Here we summarize HSE06 calculations in VASP of the net spin moment per atom and band gap for 9 crystals of three elements. Structure relaxation had been done separately, with PBEsol. Only the mean atomic mass is not a calculated result. It is obtained from the chemical formula.

| crystal | mean atomic mass (u) | net moment per atom (μB) | band gap (eV) |
|---|---|---|---|
| MnZnTe2 (P4/mmm) | 93.88 | 0.00 | 0.0 |
| MgMnTe2 (Cm) | 83.61 | 0.00 | 3.0 |
| NdClO (Cmme) | 65.23 | 0.00 | 4.6 |
| MnZnTe2 (Pmmm) | 93.88 | 0.00 | 0.0 |
| ZnNi2O4 (spinel) | 35.25 | 0.29 | 0.0 |
| KCoF3 (cubic perovskite) | 31.01 | 0.60 | 0.0 |
| MnSeO4 (Cmcm) | 32.98 | 0.83 | 2.3 |
| GdGaO3 (cubic perovskite) | 54.99 | 1.40 | 4.0 |
| Mn3SnN (Pm-3m) | 59.51 | 1.96 | 0.0 |

Crystals with a higher mean atomic mass mostly have a smaller net spin moment per atom, though the trend is not strict. Compare Mn3SnN and KCoF3. The mean atomic mass is higher for Mn3SnN (59.51 u against 31.01 u), but the net spin moment per atom of Mn3SnN is larger (1.96 μB against 0.60 μB), contrary to the trend.